### Densities of states near the Fermi level of crystals that contain aluminium

For this table we took 10 crystals that contain aluminium and ran LAK calculations in VASP 6.6.1 to get their densities of states near the Fermi level. Before any of this, the crystal structures had been relaxed with PBE. Unlike the other columns, the mean atomic mass needed no calculation, since the formula fixed it.

```
crystal,structure,mean atomic mass (u),DOS within 0.2 eV of the Fermi level (states/eV per atom)
TiAl4,R-3m,31.2,0.47
SrAl4,I4/mmm,39.1,0.22
Al2Ga2SbN3,P3m1,44.6,0.12
SrAl2,cubic Laves,47.2,0.44
Al2NiRh,P4/mmm,53.9,0.52
AlWN2,Imm2,59.7,0.27
Sc4AlInRu2,Pmmm,65.5,0.32
Y2Zr3Al3,Amm2,66.6,0.72
Sc4AlInIr2,Pmmm,88.3,0.46
AlGa3Bi4,P-43m,134.0,0.04
```

Looking down the density of states near the Fermi level column, Y2Zr3Al3 came out on top with 0.72 states/eV per atom, while AlGa3Bi4 was at the other end with 0.04 states/eV per atom. We looked for a link between density of states near the Fermi level and mean atomic mass and, for these crystals, did not find a clear one.